Below you'll find the bulk modulus and elastic constant C11 of 15 crystals of space group P4/m. Everything was calculated in UPET at the PET-OMat-S level.

```
crystal    bulk modulus (GPa)  C11 (GPa)
HfTi5Ge4                126.0        261
Al5Rh4Ru                193.1        346
Li2TaSbO6               151.2        244
GaCd4Ni5                113.4        168
MgZr11Si8               122.0        239
Li2TaAsO6               162.2        275
Al5PtRh4                187.2        296
Ta2Ga3                  135.8        216
Li2TaNbO6               144.8        235
Rb2CdSnI6                17.1         23
Cs2SnPbI6                14.9         19
Ga3Mo2                  149.8        189
HfTi5Ga4                115.7        214
Li2TaPO6                180.8        327
CaTiB4C4                162.5        503
```

The range of bulk modulus runs from 14.9 GPa for Cs2SnPbI6 up to 193.1 GPa for Al5Rh4Ru. There's a general trend here: the higher the bulk modulus, the higher the elastic constant C11, more or less.

One exception is Ga3Mo2 against MgZr11Si8: Ga3Mo2 has the higher bulk modulus (149.8 GPa versus 122.0 GPa), but its elastic constant C11 is lower, 189 GPa versus 239 GPa. If you only looked at bulk modulus, you'd call Li2TaAsO6 (162.2 GPa) and CaTiB4C4 (162.5 GPa) alike. Their elastic constant C11 of 275 GPa and 503 GPa says otherwise. The calculations say nothing about whether each of these crystals can be made, and some of them exist only on paper.